Results for crystals of space group C2/m: refractive index and bulk modulus

Below are refractive index and bulk modulus of 6 crystals of space group C2/m. All values come from PBEsol calculations run in VASP 6.6.1.

```json
[
  {"crystal": "Li4BrCl3", "long-wavelength refractive index": 1.8, "bulk modulus (GPa)": 33},
  {"crystal": "Sc3Ga2N5", "long-wavelength refractive index": 3.1, "bulk modulus (GPa)": 211},
  {"crystal": "NaLi2Rh3O6", "long-wavelength refractive index": 2.7, "bulk modulus (GPa)": 129},
  {"crystal": "LaY2Cu3O6", "long-wavelength refractive index": 2.2, "bulk modulus (GPa)": 121},
  {"crystal": "LiNbO3", "long-wavelength refractive index": 2.1, "bulk modulus (GPa)": 82},
  {"crystal": "Cs2LiGaH4F2", "long-wavelength refractive index": 1.8, "bulk modulus (GPa)": 23}
]
```

Crystals with a higher refractive index mostly have a higher bulk modulus. Of all entries, Sc3Ga2N5 has the highest bulk modulus at 211 GPa, while Cs2LiGaH4F2 has the lowest at 23 GPa.